For 9 crystals that contain cobalt, the Debye temperature and Poisson's ratio were calculated in SevenNet at the SevenNet-l3i5 level and are listed in the table.

| crystal | structure | elastic Debye temperature (K) | Poisson's ratio |
|---|---|---|---|
| Co2NiPtSi8 | R3m | 309 | 0.41 |
| CoNi2IrSi4 | Pm | 344 | 0.39 |
| ZnCoPdPt | Pmm2 | 243 | 0.37 |
| Al5CoCu | Cm | 416 | 0.34 |
| TiCoRuSi6 | Imm2 | 471 | 0.32 |
| CoNiPt2 | Pmmm | 338 | 0.32 |
| Co5Pd | P4/mmm | 392 | 0.31 |
| MnCoNi6 | Pmm2 | 445 | 0.31 |
| CoNi4 | I4/m | 494 | 0.31 |

The Debye temperature is highest for CoNi4 and lowest for ZnCoPdPt, with values of 494 K and 243 K. The Debye temperature and the Poisson's ratio tend to move in opposite directions: where the Debye temperature is higher, the Poisson's ratio is usually lower.

TiCoRuSi6 goes against this tendency. Its Debye temperature is higher than that of Co5Pd (471 K against 392 K), yet its Poisson's ratio is higher (0.32 against 0.31). Among the 3 crystals that contain platinum, the Debye temperature averages 297 K. The other crystals average 427 K.